Bismuth-doped crystals: calculated change in volume per atom and distance to the site's neighbours

The change in volume per atom and distance to the site's neighbours given below for 18 bismuth-doped crystals were obtained from GFN1-xTB calculations performed with tblite 0.8.0.

\begin{tabular}{lrrrr}
\hline
crystal & crystal structure & defect & change in volume (\%) & mean distance to neighbours (Å) \\
\hline
Si5SnC6 & Cm & Bi-doped, cell of 48 atoms & 0.73 & 2.20 \\
Si2Sn & I-4m2 & Bi-doped, cell of 30 atoms & 0.50 & 2.68 \\
Si5Ge6Sn & P3m1 & Bi-doped, cell of 48 atoms & 0.55 & 2.67 \\
Al2Ga3As5 & R3m & Bi-doped, cell of 30 atoms & 4.17 & 2.64 \\
Si2Ge13Sn & P3m1 & Bi-doped, cell of 48 atoms & 0.96 & 2.77 \\
Si3Ge4Sn & Cm & Bi-doped, cell of 32 atoms & 1.61 & 2.70 \\
GeSn & zinc blende & Bi-doped, cell of 32 atoms & 1.01 & 2.69 \\
SiGe2Sn3 & P3m1 & Bi-doped, cell of 24 atoms & 1.24 & 2.74 \\
InAs & Imm2 & Bi-doped, +3\% biaxial strain in the (110) plane, cell of 32 atoms & 1.67 & 2.87 \\
SiGe4 & I-4m2 & Bi-doped, cell of 50 atoms & 0.81 & 2.69 \\
SiGeSn & P3m1 & Bi-doped, cell of 36 atoms & 1.57 & 2.74 \\
BeTe & zinc blende & Bi-doped, cell of 32 atoms & 0.59 & 2.48 \\
Si3Ge2Sn & P3m1 & Bi-doped, +1\% biaxial strain in the (0001) plane, cell of 24 atoms & 1.80 & 2.68 \\
WSe2 & P6\_3/mmc & Bi-doped, cell of 24 atoms & 1.00 & 2.85 \\
W3MoSe5S3 & P3m1 & Bi-doped, cell of 36 atoms & 0.53 & 3.00 \\
WMoSe3S & P3m1 & Bi-doped, cell of 24 atoms & 3.03 & 2.99 \\
Si5Sn & P2/m & Bi-doped, cell of 24 atoms & 0.63 & 2.71 \\
SiGe3 & R-3m & Bi-doped, +1\% biaxial strain in the (0001) plane, cell of 32 atoms & 1.30 & 2.69 \\
\hline
\end{tabular}

The distance to the site's neighbours and the change in volume per atom do not appear to be correlated in any obvious way for these crystals.